**Sheets that contain hafnium, calculated band gap and ionisation energy**

Given below: band gap and ionisation energy of 6 sheets that contain hafnium. All values were calculated with LDA, using VASP 6.6.1. Structural relaxation was done separately, with r2SCAN+D3(BJ).

```
crystal             form  band gap (eV)  ionisation energy (eV)
HfSn3S8         2 layers          0.781                     6.9
Zr2Hf3S10   single layer          1.073                     6.6
ZrHf2TiS8       3 layers          0.534                     6.4
Hf3TiS8         2 layers          0.605                     6.4
HfTiS4          2 layers          0.290                     6.2
ZrHf3Se3S5      2 layers          0.551                     6.1
```

The highest ionisation energy belongs to HfSn3S8, at 6.9 eV. The lowest belongs to ZrHf3Se3S5, at 6.1 eV. Crystals with a larger band gap mostly have a higher ionisation energy as well. Zr2Hf3S10 and HfSn3S8 go against this. Zr2Hf3S10 has the larger band gap (1.073 eV against 0.781 eV), yet its ionisation energy is lower: 6.6 eV against 6.9 eV.